Data memo: maximum shift of a host atom and density of states near the Fermi level of point defects in crystals that contain platinum

Scope: 8 point defects in crystals that contain platinum. Quantities: maximum shift of a host atom and density of states near the Fermi level. Method: PBE+D3(BJ), run in VASP.

| crystal | crystal structure | defect | max. shift of a host atom (Å) | DOS within 0.4 eV of the Fermi level (states/eV per atom) |
|---|---|---|---|---|
| PtSnSe3S | P3m1 | S vacancy, cell of 23 atoms | 0.72 | 0.20 |
| Pt3Se4S2 | R3 | S vacancy (site 2 of 2), cell of 35 atoms | 0.08 | 0.25 |
| Pt3Se5S | P3m1 | S-on-Pt antisite (site 1 of 3), cell of 36 atoms | 0.14 | 0.25 |
| PtTeSe | P3m1 | Se-on-Te antisite, cell of 27 atoms | 0.04 | 0.33 |
| NiPtTe2 | R3m | Te-on-Pt antisite, cell of 28 atoms | 0.33 | 0.51 |
| HfPtSe3S | P3m1 | Pt-on-Hf antisite, cell of 24 atoms | 0.13 | 0.18 |
| TiPtTe2Se2 | Pm | Ti vacancy, cell of 23 atoms | 0.70 | 0.39 |
| Pt4Se5S3 | P3m1 | Se vacancy (site 2 of 5), cell of 35 atoms | 0.07 | 0.25 |

No clear relation between the density of states near the Fermi level and the maximum shift of a host atom is apparent in these data. The maximum shift of a host atom ranges from 0.04 Å for the Se-on-Te antisite in PtTeSe to 0.72 Å for the S vacancy in PtSnSe3S.